The values below are calculated with PBE+D3(BJ) in VASP 6.6.1 and cover the formation energy and density of states near the Fermi level of 11 crystals of space group Cm.

\begin{tabular}{lrr}
\hline
crystal & formation energy (eV/atom) & DOS within 0.2 eV of the Fermi level (states/eV per atom) \\
\hline
Nb2PdS3O3 & -1.3910 & 0.13 \\
Zr2TiSe5S & -1.3048 & 0.14 \\
Hf3Te2Se3S & -1.2095 & 0.17 \\
TaWMoS6 & -1.0389 & 0.32 \\
TaSbS4 & -0.5928 & 0.22 \\
V2AsPS6 & -0.5650 & 0.51 \\
NbWBr2N2 & -0.4023 & 0.30 \\
ReWSe4 & -0.3329 & 0.39 \\
NbWTe4 & -0.2509 & 0.52 \\
Bi2Sb2As3Br3 & -0.2189 & 0.26 \\
TaWTe4 & -0.1883 & 0.51 \\
\hline
\end{tabular}

Of all crystals listed, TaWTe4 shows the highest formation energy, at -0.1883 eV/atom, while Nb2PdS3O3 shows the lowest, at -1.3910 eV/atom. A higher formation energy largely goes together with a higher density of states near the Fermi level, though not for every pair of crystals. Compared with V2AsPS6, Bi2Sb2As3Br3 has a higher formation energy (-0.2189 eV/atom against -0.5650 eV/atom) but a lower density of states near the Fermi level (0.26 states/eV per atom against 0.51 states/eV per atom), contrary to the trend.